This table gives the density and Poisson's ratio of 7 crystals of space group Pmn2_1. All values were calculated with SevenNet-0 using SevenNet.

| crystal | density (g/cm³) | Poisson's ratio |
|---|---|---|
| AlCuSe2 | 4.61 | 0.34 |
| Ti2Pt2SiGe | 10.47 | 0.44 |
| PbSO4 | 5.35 | 0.31 |
| Cs3KP2O6F2 | 3.62 | 0.30 |
| LiYTi2O6 | 4.29 | 0.30 |
| NiRuSi2 | 6.87 | 0.35 |
| CoNiSiGe | 7.18 | 0.39 |

The 3 crystals that contain silicon have a mean Poisson's ratio of 0.39, compared with 0.31 for the others. There is a general tendency for the density to be higher when the Poisson's ratio is higher. For AlCuSe2 and PbSO4, the trend is reversed: AlCuSe2 has the higher Poisson's ratio of the two (0.34 and 0.31), but the density of AlCuSe2 (4.61 g/cm³) is lower than that of PbSO4 (5.35 g/cm³).